# Table of maximum shift of a host atom and maximum atomic spin moment for point defects in crystals that contain nickel

This table covers 8 point defects in crystals that contain nickel. Its columns give the maximum shift of a host atom and maximum atomic spin moment. The numbers come from PBE calculations run in VASP 6.6.1.

| crystal | crystal structure | defect | max. shift of a host atom (Å) | max. spin moment of an atom (μB) |
|---|---|---|---|---|
| NiPd | R-3m | Pd vacancy, cell of 31 atoms | 0.07 | 0.86 |
| Ti2MnNiO6 | R3 | Ni-on-Mn antisite, cell of 40 atoms | 0.04 | 4.22 |
| Ni | I4/mmm | Ni interstitial, +1.5% biaxial strain in the (001) plane, cell of 28 atoms | 0.35 | 0.68 |
| Zn2Ni3O8 | P6_3mc | Zn interstitial, cell of 27 atoms | 0.16 | 0.41 |
| MnNi3 | Cu3Au type | N interstitial, cell of 33 atoms | 0.07 | 3.35 |
| InNi3Bi | P-6m2 | Ni-on-In antisite, cell of 30 atoms | 0.11 | 0.37 |
| Ba2NiMoO6 | Fm-3m | Ba vacancy, cell of 29 atoms | 0.28 | 1.60 |
| Fe6NiPt | Fm-3m | Pt vacancy, cell of 31 atoms | 0.07 | 2.68 |

Now compare the maximum atomic spin moment with the maximum shift of a host atom. Crystals with a larger maximum atomic spin moment mostly have a smaller maximum shift of a host atom. This is a tendency, not a strict rule. Take the Ni interstitial in Ni and the Ni-on-In antisite in InNi3Bi as a counterexample. Their maximum atomic spin moment values are 0.68 μB and 0.37 μB. Their maximum shift of a host atom values are 0.35 Å and 0.11 Å. So the Ni interstitial in Ni has the larger maximum atomic spin moment, but its maximum shift of a host atom is larger. Let us start with the maximum atomic spin moment. The Ni-on-Mn antisite in Ti2MnNiO6 has the largest maximum atomic spin moment in the table, at 4.22 μB. The Ni-on-In antisite in InNi3Bi has the smallest, at 0.37 μB.